# Surface energy and mean nearest-neighbour distance of films that contain zirconium

For 11 films that contain zirconium, we calculated the surface energy and mean nearest-neighbour distance with rigid-ion Morse, using LAMMPS. The results are collected in the table below.

| crystal | crystal structure | film | surface energy (J/m²) | mean nearest-neighbour distance (Å) |
|---|---|---|---|---|
| SrZrO3(001) | Pnma | 11.7 Å | 1.861 | 2.162 |
| Sr2ZrSnO6(100) | I4/m | 11.6 Å | 1.765 | 2.132 |
| Li2MgZrO4(100) | I-4m2 | 10.5 Å | 1.348 | 2.063 |
| Sr2ZrTiO6(100) | I4/m | 8.5 Å | 1.716 | 2.054 |
| ZrO2(001) | Pnma | 14.5 Å | 0.934 | 2.041 |
| ZrTiO4(100) | I-4m2 | 7.7 Å | 1.763 | 1.926 |
| ZrGeO4(100) | I-4m2 | 5.7 Å | 1.811 | 1.852 |
| ZrGe2O6(10-10) | P-31m | 12.7 Å | 2.278 | 1.848 |
| ZrSiGe2O8(010) | Cmmm | 9.6 Å | 1.906 | 1.828 |
| Zr2SiSnO8(100) | I-4m2 | 10.2 Å | 1.288 | 1.813 |
| ZrSiO4(100) | I4_1/amd | 9.9 Å | 1.860 | 1.685 |

The surface energy ranges from 0.934 J/m² for ZrO2(001) to 2.278 J/m² for ZrGe2O6(10-10). No clear tendency links the mean nearest-neighbour distance to the surface energy in this table. Although the mean nearest-neighbour distance of Sr2ZrTiO6(100) (2.054 Å) is close to that of ZrO2(001) (2.041 Å), their surface energy differs clearly, 1.716 J/m² for Sr2ZrTiO6(100) and 0.934 J/m² for ZrO2(001). If we take only the 3 crystals that contain germanium, the mean surface energy is 1.998 J/m², compared with 1.567 J/m² for the remaining ones.